**Data on band gaps for crystals with the fluorite structure**

Calculations with PBEsol in PySCF gave the band gaps shown here for 6 crystals with the fluorite structure. Structures: relaxed with r2SCAN prior to the calculations reported here. The mean atomic mass derives from the composition alone and was not part of the calculations.

| crystal | band gap (eV) | mean atomic mass (u) |
|---|---|---|
| HfO2 | 3.952 | 70 |
| ZrO2 | 3.280 | 41 |
| CeO2 | 1.971 | 57 |
| TiO2 | 1.072 | 27 |
| WSi2 | 0.000 | 80 |
| CaSi2 | 0.000 | 32 |

A relation between mean atomic mass and band gap cannot be made out from these values. The values TiO2 1.072 eV, ZrO2 3.280 eV, HfO2 3.952 eV show a rise in band gap with each step down the group.